Table 1 lists the effective electron mass, minimum direct gap and effective hole mass of 9 crystals of two elements, calculated at the PBE level with CP2K 2026.2. Prior to these calculations, all structures were relaxed with r2SCAN.

```
crystal	electron mass (mₑ)	minimum direct gap (eV)	hole mass (mₑ)
SnO2 (Pccn)	0.16	0.5	0.52
HfO2 (fluorite)	0.86	4.0	0.73
TiO2 (fluorite)	0.73	1.8	0.57
ZrO2 (fluorite)	0.79	3.9	0.71
ZnS (P6_3mc)	0.17	2.1	0.40
GeO2 (Pccn)	0.40	3.3	2.68
HfO2 (P2_1/c)	1.35	4.2	2.47
CdS (P6_3mc)	0.12	1.1	0.31
ZnSe (wurtzite)	0.10	1.3	0.26
```

With few exceptions, the minimum direct gap is larger where the effective electron mass is larger. For SnO2 and ZnSe, the trend does not hold: the effective electron mass is 0.16 mₑ for SnO2 and 0.10 mₑ for ZnSe, whereas the minimum direct gap is 0.5 eV and 1.3 eV, respectively, so the minimum direct gap of SnO2 is smaller. The effective electron mass ranges from 0.10 mₑ for ZnSe to 1.35 mₑ for HfO2 (P2_1/c). The 6 crystals that contain oxygen have a mean effective electron mass of 0.71 mₑ, compared with 0.13 mₑ for the rest. A steady rise of the effective electron mass is seen when one element is replaced by the next heavier one of its group: TiO2 0.73 mₑ, ZrO2 0.79 mₑ, HfO2 (fluorite) 0.86 mₑ.